For 7 crystals of space group P3m1, the mean nearest-neighbour distance, effective electron mass and effective hole mass were calculated with revPBE+D3(BJ) in GPAW and collected in the table below.

\begin{tabular}{lrrr}
\hline
crystal & mean nearest-neighbour distance (Å) & electron mass (mₑ) & hole mass (mₑ) \\
\hline
Al3InN4 & 1.913 & 0.3 & 0.7 \\
Al4SeS3 & 2.343 & 0.5 & 0.5 \\
Al2GaP3 & 2.351 & 0.3 & 0.3 \\
Al4Se3S & 2.413 & 0.8 & 0.4 \\
Al2GaAs3 & 2.445 & 0.1 & 0.2 \\
In4SeS3 & 2.558 & 0.1 & 0.2 \\
Al2GaSb3 & 2.644 & 0.1 & 0.1 \\
\hline
\end{tabular}

- The mean nearest-neighbour distance ranged from 1.913 Å for Al3InN4 to 2.644 Å for Al2GaSb3.
- Where the effective hole mass was larger, the mean nearest-neighbour distance was mostly smaller.
- An example that did not follow was Al4Se3S against Al2GaP3. The effective hole mass was 0.4 mₑ for Al4Se3S and 0.3 mₑ for Al2GaP3, yet the mean nearest-neighbour distance of Al4Se3S (2.413 Å) was larger than that of Al2GaP3 (2.351 Å).
- For the series Al2GaP3 2.351 Å, Al2GaAs3 2.445 Å, Al2GaSb3 2.644 Å, where one element was replaced by the next heavier one in its group each time, the mean nearest-neighbour distance rose throughout.